Results for crystals that contain oxygen: volume per atom and density

The following table gives 15 crystals that contain oxygen together with their volume per atom and density, as obtained from PET-OMAD-S calculations run in UPET. The column with the mean atomic mass follows from the formula alone, not from the calculations.

| crystal | mean atomic mass (u) | volume per atom (Å³) | density (g/cm³) |
|---|---|---|---|
| W2CO (P3m1) | 98.9 | 11.83 | 13.89 |
| Ba2ZrPbO6 (P4/mmm) | 66.9 | 15.16 | 7.33 |
| W2Se3O3 (Cmmm) | 81.6 | 20.23 | 6.70 |
| Sb2O5 (P2_1/c) | 46.2 | 11.61 | 6.61 |
| Zn2CdO3 (P6_3mc) | 48.5 | 13.13 | 6.14 |
| In4PIO4 (C2/m) | 68.1 | 18.86 | 6.00 |
| ZnMoO4 (P2/c) | 37.6 | 10.84 | 5.75 |
| BaSrCaMoO6 (F-43m) | 45.7 | 14.21 | 5.34 |
| Mg2CdWO6 (Imm2) | 44.1 | 14.78 | 4.95 |
| HfO2 (P6_422) | 70.2 | 24.25 | 4.80 |
| Mg4HfSiO8 (C2/m) | 30.8 | 10.71 | 4.78 |
| ZrHfMo4O16 (C2/m) | 41.3 | 16.45 | 4.17 |
| Sr4S3O (Pm-3m) | 57.8 | 24.55 | 3.91 |
| HfSi2GeO8 (P3) | 36.3 | 18.75 | 3.21 |
| KClO4 (I4_1/a) | 23.1 | 15.14 | 2.53 |

W2CO stands out with the highest density in the table (13.89 g/cm³), while the lowest density belongs to KClO4 (2.53 g/cm³). As a rule, though not without exceptions, the crystals whose mean atomic mass is higher also have a higher density. One exception is worth pointing out: Sr4S3O has a higher mean atomic mass than ZnMoO4 (57.8 u against 37.6 u), but its density is lower, 3.91 g/cm³ compared with 5.75 g/cm³. Sr4S3O has the heavier atoms, yet it is less dense than ZnMoO4. The reason lies in the volume: an atom in Sr4S3O takes up 24.55 Å³, one in ZnMoO4 only 10.84 Å³. Since density is mean atomic mass over volume per atom, this difference in volume decides the comparison. Averaged over the 3 crystals that contain tungsten, the density is 8.51 g/cm³. For the remaining crystals the average is 5.05 g/cm³.